**Calculated volume per atom and density of crystals of three elements**

For 9 crystals of three elements, we calculated the volume per atom and density with PBE, using the unnamed code, and the results are collected in the table below. The mean atomic mass listed here is fixed by the formula and is therefore not an outcome of the calculations.

| crystal | structure | volume per atom (Å³) | density (g/cm³) | mean atomic mass (u) |
|---|---|---|---|---|
| Ti4N3O | Pm-3m | 9.6 | 5.4 | 31.19 |
| Zr4TiC5 | C2/c | 12.5 | 6.3 | 47.28 |
| WSi4B | I4/mmm | 14.6 | 5.8 | 51.16 |
| CsVH3 | P6_3/mmc | 18.6 | 3.3 | 37.38 |
| CaNb2O5 | P6/mmm | 18.8 | 3.4 | 38.24 |
| GaIn2P3 | P-3m1 | 19.9 | 5.5 | 65.38 |
| Be3Te2Se | R3m | 23.1 | 4.3 | 60.20 |
| Sn4SeS3 | Cm | 26.5 | 5.1 | 81.25 |
| La2Zr3O | P6/mmm | 26.7 | 5.9 | 94.58 |

There is a broad tendency for the mean atomic mass to be higher in crystals whose volume per atom is larger. Compare CsVH3 with Zr4TiC5. The volume per atom is larger for CsVH3 (18.6 Å³ against 12.5 Å³), but the mean atomic mass of CsVH3 is lower (37.38 u against 47.28 u). The values of the volume per atom span from 9.6 Å³, found for Ti4N3O, to 26.7 Å³, found for La2Zr3O.